The table lists the Poisson's ratio, Grüneisen parameter and minimum optical phonon frequency of 6 crystals of space group P-4m2 that contain antimony, calculated with PET-OMAD-S in UPET.

| crystal | Poisson's ratio | Grüneisen parameter at 300 K | min. optical phonon at Γ (cm⁻¹) |
|---|---|---|---|
| GaBSb2 | 0.2672 | 0.7 | 80.01 |
| Al3GaSb4 | 0.2501 | 0.4 | 53.56 |
| AlGa3Sb4 | 0.2647 | 0.7 | 49.02 |
| Al3InSb4 | 0.2702 | 0.3 | 44.18 |
| AlIn3Sb4 | 0.2876 | 0.5 | 39.51 |
| Ga3InSb4 | 0.2814 | 0.7 | 39.15 |

No clear relation between the Grüneisen parameter and the Poisson's ratio was found in this table.